Density and volume per atom of crystals that contain copper

Table of density and volume per atom for 9 crystals that contain copper. The calculations were done in GPAW with r2SCAN.

| crystal | structure | density (g/cm³) | volume per atom (Å³) |
|---|---|---|---|
| CuPd | CsCl type | 10.57 | 13.35 |
| NbCu5 | P6_322 | 8.87 | 12.81 |
| TiCu6Mo | Pmm2 | 8.61 | 12.66 |
| Nb3Cu | Cu3Au type | 8.60 | 16.53 |
| NiCu2 | fluorite | 7.74 | 13.28 |
| TiAl3CuPt | Amm2 | 7.38 | 14.54 |
| CdCu2GeSe4 | I-42m | 5.63 | 23.15 |
| Al4CuRu | C2/m | 5.43 | 13.89 |
| Cu2SnS3 | Cc | 4.71 | 20.08 |

- There is a general tendency for a larger volume per atom to come with a lower density.
- Not every pair follows it. For CuPd the volume per atom is 13.35 Å³ and for TiCu6Mo it is 12.66 Å³, but the density of CuPd (10.57 g/cm³) is higher than that of TiCu6Mo (8.61 g/cm³).
- CuPd has the larger volume per atom, yet it is denser than TiCu6Mo. The reason is that its atoms are heavier on average, 85.0 u against 65.6 u, and density is mean atomic mass divided by volume per atom.
- Likewise for Nb3Cu and Al4CuRu: with 16.53 Å³ against 13.89 Å³, Nb3Cu has the larger volume per atom, yet Nb3Cu is the one whose density is higher (8.60 g/cm³ vs. 5.43 g/cm³).
- Nb3Cu ends up denser than Al4CuRu even with more volume per atom. This is down to atomic mass, which averages 85.6 u for Nb3Cu and 45.4 u for Al4CuRu.
- Of all crystals in the table, CuPd has the highest density (10.57 g/cm³) and Cu2SnS3 the lowest density (4.71 g/cm³).